**Crystals of the CsCl type: calculated density and lattice parameter a**

For 16 crystals of the CsCl type, the density and lattice parameter a were calculated with PBEsol, using VASP 6.6.1. The results are given in the table below. The mean atomic masses are obtained from the formulas, not from the calculations.

| crystal | mean atomic mass (u) | density (g/cm³) | a (Å) |
|---|---|---|---|
| KI | 83.00 | 3.64 | 4.23 |
| NaI | 74.95 | 3.91 | 3.99 |
| LaMg | 81.61 | 4.54 | 3.91 |
| YTl | 146.64 | 9.34 | 3.74 |
| LuCd | 143.69 | 10.13 | 3.61 |
| LuHg | 187.78 | 13.46 | 3.59 |
| YCu | 76.23 | 6.30 | 3.42 |
| LuPd | 140.69 | 11.94 | 3.39 |
| InPd | 110.62 | 10.72 | 3.25 |
| GaP | 50.35 | 5.23 | 3.17 |
| NaB | 16.90 | 1.89 | 3.10 |
| NbP | 61.94 | 7.04 | 3.08 |
| VRu | 76.01 | 9.63 | 2.97 |
| ZnCu | 64.46 | 8.65 | 2.91 |
| CaO | 28.04 | 3.85 | 2.89 |
| AlN | 20.49 | 3.91 | 2.59 |

The density broadly follows the mean atomic mass: where the mean atomic mass is higher, the density is mostly higher too. One exception concerns KI and NbP. The mean atomic mass is higher for KI (83.00 u) than for NbP (61.94 u), while the density of KI, at 3.64 g/cm³, is lower than that of NbP, at 7.04 g/cm³. The lower density of KI compared with NbP arises because its atoms occupy more room (37.9 Å³ against 14.6 Å³ per atom). This outweighs their greater mass. The tendency is also not followed by LaMg relative to ZnCu. At 81.61 u, the mean atomic mass of LaMg is higher than that of ZnCu (64.46 u), whereas the density of LaMg, at 4.54 g/cm³, is lower than that of ZnCu, at 8.65 g/cm³. Density is the mean atomic mass divided by the volume per atom. The volume per atom is 29.8 Å³ for LaMg and 12.4 Å³ for ZnCu, so the atoms of LaMg, though heavier, are spread over enough room to give it the lower density.